The table lists the lattice parameter a and formation energy of 8 crystals of space group Fm-3m that contain oxygen, calculated with MACE-MPA-0 in MACE. The mean atomic mass follows from the chemical formula alone and did not need any calculation.

```
crystal,mean atomic mass (u),a (Å),formation energy (eV/atom)
Ca2ZrSnO6,38.6,8.2288,-2.754
KSn2BiO6,58.1,8.1392,-1.534
LiPb2IO6,64.4,8.0992,-1.141
Ba2HfRuO6,65.0,8.2604,-2.716
LiHf2BiO6,66.9,8.1999,-2.648
NaHf2BiO6,68.5,8.2115,-2.686
KHf2BiO6,70.1,8.2472,-2.712
MgIrPb2O6,72.7,8.0080,-1.390
```

On the whole, the formation energy is lower where the lattice parameter a is larger. LiPb2IO6 goes against this tendency. Its lattice parameter a is larger than that of MgIrPb2O6 (8.0992 Å against 8.0080 Å), yet its formation energy, -1.141 eV/atom, is higher than the -1.390 eV/atom of MgIrPb2O6. The 4 crystals that contain hafnium have a mean lattice parameter a of 8.2297 Å. For the others, the mean is 8.1188 Å.